How crystals of space group Cm that contain selenium compare in Debye temperature and lattice parameter c

Here are 9 crystals of space group Cm that contain selenium, each with its Debye temperature and lattice parameter c. The numbers come from calculations with PBEsol, run in Quantum ESPRESSO 7.5.

| crystal | elastic Debye temperature (K) | c (Å) |
|---|---|---|
| CsRbTeSe4 | 143.89 | 5.30 |
| Cd2TeSe | 165.78 | 7.69 |
| In2Se2S | 173.11 | 5.67 |
| MgCd2Te2Se | 173.32 | 6.31 |
| ZnCd3Se4 | 195.84 | 7.32 |
| Mg2TeSe | 202.11 | 7.58 |
| Zn3CdSe4 | 240.09 | 7.03 |
| Ga2Se2S | 246.64 | 5.44 |
| Al2Se2S | 277.90 | 5.48 |

Al2Se2S has the highest Debye temperature in the table. The lowest belongs to CsRbTeSe4. For this set of crystals, the Debye temperature does not track the lattice parameter c.

Moving one element down its group yields the series Al2Se2S 277.90 K, Ga2Se2S 246.64 K, In2Se2S 173.11 K. The Debye temperature goes down every time. Split the table in two. The 4 crystals that contain tellurium average 171.28 K in Debye temperature, and the remaining ones average 226.72 K.